## The density, minimum optical phonon frequency, formation energy and mean nearest-neighbour distance of crystals of three elements

The 9 crystals of three elements in the following table are characterised by their density, minimum optical phonon frequency, formation energy and mean nearest-neighbour distance, each value being the result of a calculation with PBEsol+D3 in SIESTA.

```
crystal,structure,density (g/cm³),min. optical phonon at Γ (cm⁻¹),formation energy (eV/atom),mean nearest-neighbour distance (Å)
BaSrO4,Cmmm,5.37,-122.4,-2.16,1.8588
Cd2TeSe,Pmn2_1,5.91,24.0,-0.38,2.6562
Rb4HCl3,P4/mmm,2.77,25.3,-1.79,3.1543
LiIO4,I4_1/a,4.65,55.4,-0.63,1.9093
BiSbS3,R3m,5.94,56.6,-0.45,2.7488
P2Te2Se,R-3m,5.59,67.0,0.05,2.7104
KIO4,I4_1/a,3.83,70.6,-0.71,1.9849
NaIO4,I4_1/a,4.34,97.2,-0.65,1.9477
MgZnO2,R-3m,5.38,125.8,-2.26,2.1022
```

In this table the minimum optical phonon frequency does not follow the formation energy in any evident manner. Where a single element is replaced by the next one down its group, the minimum optical phonon frequency goes up at some steps and down at others, as the series LiIO4 55.4 cm⁻¹, NaIO4 97.2 cm⁻¹, KIO4 70.6 cm⁻¹ shows. In the table of phonon frequencies that follows, a negative entry stands for an imaginary frequency, and its presence indicates that the structure is not stable in the form considered here.